## Crystals that contain zinc and their minimum direct gaps

Here we collect the minimum direct gaps of 10 crystals that contain zinc. The values come from calculations with LDA, run in GPAW. These calculations start from structures relaxed beforehand with HSE06. Unlike the other columns, the mean atomic mass is not computed. It is fixed by the formula.

| crystal | structure | minimum direct gap (eV) | mean atomic mass (u) |
|---|---|---|---|
| V2Zn2O7 | C2/m | 2.56 | 31.3 |
| ZnHgPbSe3 | P3m1 | 0.64 | 118.3 |
| ZnSnP2 | I-42d | 0.64 | 61.5 |
| ZnCN2 | R-3m | 3.17 | 26.4 |
| ZnAg2SiS4 | I-4 | 1.55 | 54.7 |
| ZnTe | wurtzite | 0.97 | 96.5 |
| Zn2SiSnO6 | R3 | 2.20 | 37.4 |
| Ba3ZnN2O | P4/mmm | 0.35 | 74.5 |
| HfZn2SiO6 | R3 | 3.41 | 43.3 |
| MgZnPbSe3 | P3m1 | 1.35 | 89.0 |

The minimum direct gap and the mean atomic mass tend to move in opposite directions. A larger minimum direct gap usually goes with a lower mean atomic mass. ZnTe and Ba3ZnN2O go against this trend. ZnTe has the larger minimum direct gap of the two, 0.97 eV against 0.35 eV. Yet its mean atomic mass is higher: 96.5 u against 74.5 u. A mean minimum direct gap of 2.39 eV holds for the 3 crystals that contain silicon. The other crystals have a mean minimum direct gap of 1.38 eV.

Calculations of this kind cannot tell whether each crystal can be made. Some of them are known only on paper.